Films with (0001) faces: band gap, electron affinity and ionisation energy

The table lists 8 films with (0001) faces with their band gap, electron affinity and ionisation energy. I calculated all values with r2SCAN in GPAW 26.7.0.

| crystal | crystal structure | film | band gap (eV) | electron affinity (eV) | ionisation energy (eV) |
|---|---|---|---|---|---|
| Na3Bi(0001) | P6_3/mmc | 14.4 Å | 0.47 | 2.377 | 2.85 |
| C(0001) | P6_3/mmc | 12.5 Å, H-capped | 2.72 | 0.460 | 3.18 |
| SiSn(0001) | P-6m2 | 20.9 Å, H-capped | 0.48 | 3.960 | 4.44 |
| Sn(0001) | P6_3/mmc | 11.4 Å, H-capped | 0.17 | 4.397 | 4.57 |
| Ge(0001) | P6_3/mmc | 6.6 Å, H-capped | 0.83 | 3.789 | 4.62 |
| SiGe(0001) | P-6m2 | 6.4 Å, H-capped | 1.29 | 3.456 | 4.74 |
| SiO2(0001) | P3_221 | 9.1 Å | 4.51 | 4.187 | 8.70 |
| BeF2(0001) | P3_121 | 8.8 Å | 7.90 | 2.177 | 10.08 |

Of all entries, BeF2(0001) shows the largest band gap, 7.90 eV. At the other end is Sn(0001), with 0.17 eV. I see a tendency for a higher ionisation energy to go with a larger band gap. It is not without exceptions. Compare Sn(0001) with C(0001): Sn(0001) has the higher ionisation energy (4.57 eV versus 3.18 eV), but a band gap (0.17 eV) that is smaller than that of C(0001) (2.72 eV).